Calculated values of density and mean nearest-neighbour distance across crystals that contain barium

For 10 crystals that contain barium, we report the density and mean nearest-neighbour distance as obtained from calculations with CHGNet 0.3.0, run in the chgnet package. No calculation is needed for the mean atomic mass, which is obtained from the composition given by the formula.

| crystal | structure | density (g/cm³) | mean atomic mass (u) | mean nearest-neighbour distance (Å) |
|---|---|---|---|---|
| BaSrTi2O6 | P4/mmm | 5.4 | 42 | 2.147 |
| BaSrHf2O6 | P4/mmm | 7.7 | 68 | 2.251 |
| Ba2YTaO6 | P4/mmm | 6.8 | 64 | 2.238 |
| Ba2ZrSnO6 | P4/mmm | 6.4 | 58 | 2.280 |
| Ba3Ti2SnO9 | P4/mmm | 6.2 | 51 | 2.185 |
| Ba3P4 | Fdd2 | 4.1 | 77 | 2.661 |
| BaSrTi2O6 | P4mm | 5.4 | 42 | 2.083 |
| BaSrZr2O6 | P4/mmm | 5.5 | 50 | 2.279 |
| BaPd2P2 | P4/mmm | 6.3 | 82 | 2.615 |
| BaHfAl2O6 | P4/mmm | 7.2 | 47 | 2.011 |

The mean atomic masses and mean nearest-neighbour distances in the table broadly rise together, so that a crystal with a higher mean atomic mass usually also has a larger mean nearest-neighbour distance. Set against Ba2ZrSnO6, BaSrHf2O6 breaks the pattern: with 68 u its mean atomic mass is higher than the 58 u of Ba2ZrSnO6, but with 2.251 Å its mean nearest-neighbour distance is smaller than the 2.280 Å of Ba2ZrSnO6. Another case of this kind involves Ba2YTaO6 and BaSrZr2O6. With 64 u, the mean atomic mass of Ba2YTaO6 is higher than the 50 u found for BaSrZr2O6, and yet the mean nearest-neighbour distance of Ba2YTaO6 (2.238 Å) is smaller than that of BaSrZr2O6 (2.279 Å).